## Results for crystals that contain nitrogen: band gap and effective hole mass

Listed below are the band gap and effective hole mass of 6 crystals that contain nitrogen. All values were calculated at the vdW-DF-cx level, with SIESTA used throughout. Prior to these calculations, the structures were relaxed with r2SCAN.

```
crystal,structure,band gap (eV),hole mass (mₑ)
Al2BN3,P3m1,4.416,0.80
ScInN2,Cm,1.421,0.70
La3Ti2N3O4,I-4m2,1.027,0.61
Sc3Al2InN6,Cm,1.226,0.60
ScAlN2,Cm,0.729,0.47
Ga3BP2N2,P-4m2,0.353,0.25
```

Where the effective hole mass is larger, the band gap is mostly larger too. A departure from this tendency is seen for La3Ti2N3O4 and Sc3Al2InN6. Although the effective hole mass of La3Ti2N3O4 (0.61 mₑ) is larger than that of Sc3Al2InN6 (0.60 mₑ), its band gap is smaller, at 1.027 eV against 1.226 eV. Of all entries, Al2BN3 has the largest effective hole mass and Ga3BP2N2 the smallest, with 0.80 mₑ and 0.25 mₑ respectively.